**Table of maximum gap near the Fermi level, defect formation energy and maximum atomic spin moment for magnesium vacancies in crystals that contain oxygen**

All values in the table below are results of calculations with LDA in Quantum ESPRESSO 7.5. They give the maximum gap near the Fermi level, defect formation energy and maximum atomic spin moment of 6 magnesium vacancies in crystals that contain oxygen.

<table>
<tr><th>crystal</th><th>crystal structure</th><th>defect</th><th>max. gap near the Fermi level (eV)</th><th>defect formation energy (eV)</th><th>max. spin moment of an atom (μB)</th></tr>
<tr><td>Mg2AlGa3O8</td><td>Imm2</td><td>Mg vacancy, cell of 27 atoms</td><td>2.8</td><td>9.43</td><td>0.31</td></tr>
<tr><td>MgO</td><td>P4_2/mnm</td><td>Mg vacancy, cell of 31 atoms</td><td>3.3</td><td>9.50</td><td>0.36</td></tr>
<tr><td>MgO2</td><td>Pa-3</td><td>Mg vacancy, cell of 23 atoms</td><td>3.6</td><td>8.56</td><td>0.14</td></tr>
<tr><td>MgZnO2</td><td>P-4m2</td><td>Mg vacancy, cell of 31 atoms</td><td>2.0</td><td>8.82</td><td>0.25</td></tr>
<tr><td>CaMg3O8</td><td>R-3</td><td>Mg vacancy, cell of 23 atoms</td><td>3.3</td><td>7.97</td><td>0.24</td></tr>
<tr><td>Mg2ZnO3</td><td>P-3m1</td><td>Mg vacancy (site 1 of 2), cell of 47 atoms</td><td>2.8</td><td>8.00</td><td>0.00</td></tr>
</table>

The highest defect formation energy in the table belongs to the Mg vacancy in MgO, with 9.50 eV, and the lowest to the Mg vacancy in CaMg3O8, with 7.97 eV. A larger maximum atomic spin moment goes, as a rule, with a higher defect formation energy. The tendency does not hold for the Mg vacancy in CaMg3O8 and the Mg vacancy in MgO2. With a maximum atomic spin moment of 0.24 μB, the Mg vacancy in CaMg3O8 exceeds the Mg vacancy in MgO2 (0.14 μB), but the defect formation energy of the Mg vacancy in CaMg3O8, 7.97 eV, is lower than that of the Mg vacancy in MgO2, 8.56 eV. The defect energies are for neutral defects, with atoms exchanged with the pure elements.